### Calculated band gaps of crystals of space group P4mm that contain oxygen

Calculated values of band gaps are reported here for 11 crystals of space group P4mm that contain oxygen. They were obtained with SIESTA 5.4.2 at the PBEsol level. The structures employed here were taken from earlier relaxations performed with PBE. We note that the mean atomic mass follows from the composition and was not computed.

| crystal | mean atomic mass (u) | band gap (eV) |
|---|---|---|
| RbNbO3 | 45.3 | 1.4 |
| BaCaTiNbO6 | 41.4 | 0.0 |
| NaRu2BiO6 | 53.0 | 0.0 |
| ZrHfPb2O6 | 78.0 | 2.1 |
| NbVMo2O10 | 35.4 | 0.0 |
| RbKNb2O6 | 40.6 | 1.5 |
| HfPbO3 | 86.7 | 2.2 |
| LiTaAlBiO6 | 52.0 | 1.7 |
| NaHf2BiO6 | 68.5 | 2.6 |
| KNbO3 | 36.0 | 1.4 |
| KTaAlBiO6 | 55.2 | 2.0 |

In most cases, a crystal whose band gap is larger also has a mean atomic mass that is higher. RbKNb2O6 and NaRu2BiO6 provide a counterexample. The band gap of RbKNb2O6 is larger (1.5 eV against 0.0 eV), but the mean atomic mass of RbKNb2O6 is lower (40.6 u against 53.0 u). Another such case involves KNbO3 and BaCaTiNbO6. Here KNbO3 has the larger band gap (1.4 eV versus 0.0 eV), whereas its mean atomic mass (36.0 u) is lower than that of BaCaTiNbO6 (41.4 u). The 3 crystals that contain hafnium have a mean band gap of 2.3 eV, compared with 1.0 eV for the remainder.